We computed the effective electron mass and band gap of 12 crystals that contain phosphorus at the PBE+D3(BJ) level in CP2K 2026.2, and the table gathers the values. The geometries used throughout were relaxed beforehand with PBEsol, a different method from the one used for the properties. Not all of these crystals are necessarily accessible in practice, since calculations of this kind cannot show whether they can be made, and some exist only on paper.

| crystal | electron mass (mₑ) | band gap (eV) |
|---|---|---|
| BPO4 (I-4) | 0.6 | 7.4 |
| Cs2SiAsP (Ima2) | 0.5 | 1.1 |
| AlGaInP3 (Cm) | 0.4 | 1.6 |
| Al4InP5 (R3m) | 0.3 | 1.2 |
| Al8AsP7 (P3m1) | 0.3 | 1.9 |
| GaP (zinc blende) | 0.3 | 1.6 |
| NaP2HO6 (R32) | 0.3 | 1.8 |
| AlGaInP3 (P3m1) | 0.2 | 1.2 |
| Li2Mg2PN (R3m) | 0.2 | 0.5 |
| AlGaSbP (Cm) | 0.1 | 0.4 |
| AlGaIn4P6 (Cm) | 0.1 | 1.0 |
| Ga5As3P2 (R3m) | 0.1 | 0.9 |

BPO4 has the largest band gap in the table, at 7.4 eV, and AlGaSbP has the smallest band gap, at 0.4 eV. Crystals with a larger band gap mostly show a larger effective electron mass too, although not every pair need follow this. The trend does not hold for Al8AsP7 and Cs2SiAsP. Although the band gap of Al8AsP7 is larger (1.9 eV versus 1.1 eV), its effective electron mass (0.3 mₑ) is smaller than that of Cs2SiAsP (0.5 mₑ).